Below are 14 crystals that contain copper with their Fermi velocity and density of states near the Fermi level. All values were calculated with LDA using FLEUR MaX-R8.1. For the structures, we relied on a prior relaxation with PBE+D3(BJ).

| crystal | structure | mean Fermi velocity (×10⁵ m/s) | DOS within 0.2 eV of the Fermi level (states/eV per atom) |
|---|---|---|---|
| CuSe | rock salt | 8.49 | 0.5 |
| AlCuBrN | R3m | 3.21 | 0.4 |
| CuSe | P4/nmm | 4.80 | 0.7 |
| In2Cu | I4/mmm | 12.25 | 0.4 |
| CuSn2 | I4/mmm | 10.02 | 0.4 |
| ScCuAsCl | R3m | 2.48 | 0.9 |
| CuS | P4/nmm | 3.61 | 0.9 |
| CuCl2 | P4/mmm | 4.16 | 0.6 |
| CuBi2 | I4/mmm | 8.54 | 0.5 |
| CuCl2 | fluorite | 1.83 | 1.5 |
| InCuO2 | P4mm | 5.63 | 0.3 |
| CuScO2 | P4/mmm | 5.23 | 0.3 |
| CuCl2 | R-3m | 1.45 | 1.9 |
| Al2Cu | I4/mmm | 11.45 | 0.3 |

The Fermi velocity ranges from 1.45 ×10⁵ m/s for CuCl2 (R-3m) up to 12.25 ×10⁵ m/s for In2Cu. On the whole, a higher Fermi velocity goes along with a lower density of states near the Fermi level in this table. CuSe (P4/nmm) and AlCuBrN go against the trend. With 4.80 ×10⁵ m/s against 3.21 ×10⁵ m/s, CuSe (P4/nmm) has the higher Fermi velocity, yet its density of states near the Fermi level of 0.7 states/eV per atom is higher than the 0.4 states/eV per atom of AlCuBrN. The mean Fermi velocity is 2.48 ×10⁵ m/s across the 4 crystals that contain chlorine, compared with 7.32 ×10⁵ m/s across the others.